## Work function, density of states near the Fermi level and surface energy in a set of films with (100) faces that contain aluminium

This table reports calculated work function, density of states near the Fermi level and surface energy for 9 films with (100) faces that contain aluminium. The calculations were made with PBEsol in VASP.

\begin{tabular}{lrrrrr}
\hline
crystal & crystal structure & film & work function (eV) & DOS within 0.2 eV of the Fermi level (states/eV per atom) & surface energy (J/m²) \\
\hline
YMnAl(100) & P4/nmm & 8.4 Å & 3.66 & 0.89 & 1.5 \\
TiAl3(100) & I4/mmm & 7.6 Å & 4.40 & 0.74 & 2.0 \\
ZrAl3(100) & I4/mmm & 6.0 Å & 4.35 & 0.69 & 1.9 \\
MnAlGe(100) & P4/nmm & 9.6 Å & 4.63 & 0.56 & 1.6 \\
AlGa(100) & Cmmm & 18.2 Å & 4.22 & 0.42 & 0.8 \\
Al4CuPt(100) & I422 & 12.2 Å & 4.32 & 0.41 & 1.6 \\
Al2NiPt(100) & Pmn2\_1 & 6.2 Å & 4.79 & 0.40 & 1.8 \\
Al4Ag3(100) & C2/m & 5.7 Å & 4.22 & 0.38 & 1.1 \\
TaAl3(100) & I4/mmm & 15.3 Å & 4.38 & 0.33 & 2.1 \\
\hline
\end{tabular}

YMnAl(100) has the highest density of states near the Fermi level in the table, at 0.89 states/eV per atom, while TaAl3(100) has the lowest, at 0.33 states/eV per atom. The work function does not follow the density of states near the Fermi level in any evident way here.